## Density and volume per atom of crystals that contain tantalum

The table lists the density and volume per atom of 12 crystals that contain tantalum, calculated with optB88-vdW in CP2K 2026.2.

| crystal | structure | density (g/cm³) | volume per atom (Å³) |
|---|---|---|---|
| TaPt2S6 | C2/m | 7.175 | 19.6 |
| HfTaSe2S2 | Pm | 7.259 | 22.2 |
| TaReMo2S8 | Imm2 | 6.138 | 18.4 |
| Ta3VS10 | Pmm2 | 4.920 | 22.0 |
| TiTaNbC3 | P3m1 | 9.104 | 10.9 |
| TaSnS4 | P-6m2 | 5.552 | 21.3 |
| TaNb5 | F-43m | 9.427 | 19.0 |
| TaGeSnC | Pmm2 | 7.819 | 20.4 |
| TiTaVWC2 | Pm | 10.780 | 12.5 |
| Ta2Mo2Si5Ge3 | Amm2 | 8.316 | 15.2 |
| TaWSe2S2 | P-6m2 | 7.891 | 20.6 |
| TaC | zinc blende | 11.433 | 14.0 |

Crystals with a larger volume per atom mostly have a lower density. One exception: TaWSe2S2 has a larger volume per atom than TaReMo2S8 (20.6 Å³ against 18.4 Å³), while its density is higher (7.891 g/cm³ against 6.138 g/cm³). TaWSe2S2 is denser than TaReMo2S8 although its volume per atom is larger, because its atoms are heavier on average: 97.8 u against 68.0 u. Density is mean atomic mass divided by volume per atom, so this accounts for the difference. The 6 crystals that contain sulfur have a mean density of 6.489 g/cm³, the others one of 9.480 g/cm³.